### Results for crystals that contain gallium: elastic constant C12, elastic constant C11, elastic constant C13 and Debye temperature

The table below covers 11 crystals that contain gallium. Its columns give the elastic constant C12, elastic constant C11, elastic constant C13 and Debye temperature. None of these values was measured. They come from SevenNet-0+D3(BJ) calculations in SevenNet 0.13.0.

```
crystal	C12 (GPa)	C11 (GPa)	C13 (GPa)	elastic Debye temperature (K)
AlGaIn2Sb4 (R3m)	36.31	60.94	35.4	163
AlGa2InSbAs3 (R3m)	39.37	79.30	38.7	216
Al2GaInSe6 (R3)	78.07	116.69	53.0	227
GaInN2 (P3m1)	113.86	234.32	97.3	435
AlGa4N5 (R3m)	132.44	346.14	101.3	600
AlGa3In2N6 (P3m1)	125.05	268.04	104.6	498
AlGa2InO6 (P-3m1)	178.08	265.59	123.3	510
ScAlGa2O6 (R3)	168.26	349.07	124.2	633
YGa2InO6 (P-3m1)	129.28	232.69	130.8	471
Ga2InBiO6 (P-3m1)	124.30	206.76	135.5	389
YScGaN3 (P3m1)	167.15	297.28	147.5	526
```

Crystals with a higher Debye temperature tend to have a higher elastic constant C11 as well. Compare AlGa2InO6 with AlGa3In2N6. The Debye temperature is 510 K for AlGa2InO6 and 498 K for AlGa3In2N6. By the tendency, you would expect the opposite of what we find: the elastic constant C11 of AlGa2InO6 is lower, 265.59 GPa against 268.04 GPa. Among the crystals that contain indium, 8 in all, the mean Debye temperature is 364 K. Among the others it is 586 K.